Listed below are 7 crystals of space group P4/nmm together with their basal-plane Drude plasma energy and product of resistivity and mean free path, as calculated with r2SCAN in the unnamed plane-wave code. It should be kept in mind that the mean atomic mass follows from the formula alone and is not a computed result.

| crystal | mean atomic mass (u) | basal-plane Drude plasma energy (eV) | resistivity × mean free path (×10⁻¹⁶ Ω m²) |
|---|---|---|---|
| NaAlSi | 26.02 | 2.0 | 82.479 |
| TaSiSb | 110.27 | 2.5 | 41.651 |
| TaSiP | 80.00 | 2.6 | 34.169 |
| TaSiAs | 94.65 | 2.5 | 32.166 |
| ZrAu | 144.10 | 4.7 | 13.603 |
| LiAg | 57.41 | 6.7 | 11.976 |
| MgAlSi | 26.46 | 7.8 | 10.476 |

As a rule, crystals with a higher basal-plane Drude plasma energy tend to have a smaller product of resistivity and mean free path, though the tendency is not strict. One exception is TaSiP: its basal-plane Drude plasma energy of 2.6 eV is higher than that of TaSiAs (2.5 eV), but its product of resistivity and mean free path, 34.169 ×10⁻¹⁶ Ω m², is larger than the 32.166 ×10⁻¹⁶ Ω m² of TaSiAs.